The table below lists band gap, electron affinity and ionisation energy for 6 single layers, all calculated with PBE in GPAW 26.7.0. Before these calculations, the structures were relaxed with a different method, r2SCAN.

```
crystal       band gap (eV)  electron affinity (eV)  ionisation energy (eV)
Bi2Sb4Te3Se6          0.733                    4.54                     5.3
GaIn5Te6              1.444                    3.68                     5.1
GaInTe2               1.517                    3.55                     5.1
CaMg4ZnCl12           5.038                    3.17                     8.2
Mg2ZnCl6              5.053                    3.01                     8.1
CaMg2Cl6              5.607                    2.80                     8.4
```

If we split the table, the 3 crystals that contain tellurium come to 5.2 eV on average for ionisation energy, and the remaining ones to 8.2 eV. Sorting by band gap mostly sorts by ionisation energy as well: crystals with a larger band gap generally show a higher ionisation energy. GaInTe2 and Bi2Sb4Te3Se6 are a case where it does not hold. GaInTe2 has 1.517 eV for band gap and Bi2Sb4Te3Se6 has 0.733 eV, yet the ionisation energy of GaInTe2 is lower, at 5.1 eV against 5.3 eV.